# Calculated Poisson's ratio, bulk modulus and mean nearest-neighbour distance for crystals that contain scandium

Below are 9 crystals that contain scandium. For each, the table gives Poisson's ratio, bulk modulus and mean nearest-neighbour distance as calculated with MACE-MPA-0 in MACE.

| crystal | structure | Poisson's ratio | bulk modulus (GPa) | mean nearest-neighbour distance (Å) |
|---|---|---|---|---|
| Sc3AlGaN5 | Cm | 0.256 | 195.4 | 2.1423 |
| ScGaN2 | P4/mmm | 0.258 | 192.0 | 2.2106 |
| YScN2 | P4/mmm | 0.192 | 183.6 | 2.3646 |
| Y2ScN3 | P-3m1 | 0.195 | 173.5 | 2.3791 |
| Sc2AlInN4 | P-4m2 | 0.348 | 137.6 | 2.0492 |
| ScAlCu2O4 | P-6m2 | 0.338 | 137.5 | 1.9020 |
| LaSc2BiO6 | P-3m1 | 0.321 | 131.6 | 2.1441 |
| ScInCu2O4 | P2/m | 0.367 | 119.6 | 1.9309 |
| Sc3Mn3Sn2 | P-6m2 | 0.297 | 47.9 | 2.8437 |

A larger mean nearest-neighbour distance mostly goes with a lower Poisson's ratio in this table. An example that breaks the trend is Sc3Mn3Sn2, whose mean nearest-neighbour distance of 2.8437 Å is larger than the 2.1423 Å of Sc3AlGaN5, but whose Poisson's ratio of 0.297 is higher than the 0.256 of Sc3AlGaN5. For Poisson's ratio, the top value is 0.367, for ScInCu2O4. The bottom value is 0.192, for YScN2. Mean Poisson's ratio: 0.342 for the 3 crystals that contain oxygen, 0.258 for the rest.